Below are 13 crystals of space group Immm. For each one, the table shows the volume per atom and formation energy that come out of our vdW-DF-C09 calculations in SIESTA.

| crystal | volume per atom (Å³) | formation energy (eV/atom) |
|---|---|---|
| Sr2CuO3 | 14.3 | -2.439 |
| Sr2CuSO2 | 17.5 | -1.949 |
| Sr2CuS3 | 23.1 | -1.712 |
| YIn2N3 | 13.4 | -0.796 |
| Ba3Al2Sn2 | 34.6 | -0.646 |
| HgPb2S3 | 24.4 | -0.580 |
| HgPb2Se3 | 27.2 | -0.474 |
| Ba3Al2In2 | 35.3 | -0.387 |
| HgPb2Te3 | 31.9 | -0.277 |
| NiAsS | 16.2 | -0.172 |
| Ni2Pt | 12.2 | -0.055 |
| Ni2Cu3 | 10.9 | 0.039 |
| NiAsTe | 18.8 | 0.052 |

If we scan the volume per atom column, Ba3Al2In2 comes out on top and Ni2Cu3 ends up at the bottom. If we plot formation energy against volume per atom for these crystals, we get no clear pattern. If we split the table, the 4 crystals that contain nickel average 14.5 Å³ in volume per atom, while the rest average 24.6 Å³.